Here are 11 crystals of three elements together with their volume per atom and density. These values are calculated, not measured: the method is PBE, and the program is VASP 6.6.1. One column is different: the mean atomic mass is simply taken from the formula of each crystal.

```
crystal,volume per atom (Å³),density (g/cm³),mean atomic mass (u)
NaAl2O3 (Cm),15.3,2.3,20.8
Mg2BeS3 (Pmmm),23.3,1.8,25.6
YGaF4 (Cmmm),19.5,3.3,39.1
LaAl3N2 (R-3m),15.3,4.5,41.3
VSbS4 (F-43m),17.6,4.7,50.2
Rb2BaS2 (P-3m1),36.6,3.4,74.5
Zn4Te3O (I-43m),22.2,6.2,82.5
NaHgSe3 (cubic perovskite),30.5,5.0,92.1
BaIn2As2 (P2/m),31.1,5.5,103.4
SnBi3O (P6/mmm),30.7,8.2,152.3
Pb3Te2Se (Cmcm),33.8,7.8,159.3
```

Now compare volume per atom with mean atomic mass. On the whole, the crystals with a larger volume per atom are also the ones whose mean atomic mass is higher. A departure from this is found for Mg2BeS3 and VSbS4. Although the volume per atom of Mg2BeS3 is larger (23.3 Å³ versus 17.6 Å³), its mean atomic mass is lower (25.6 u versus 50.2 u). The same kind of exception turns up again for Rb2BaS2 and SnBi3O. Here Rb2BaS2 has the larger volume per atom, 36.6 Å³ against 30.7 Å³ for SnBi3O, yet its mean atomic mass of 74.5 u is lower than the 152.3 u found for SnBi3O.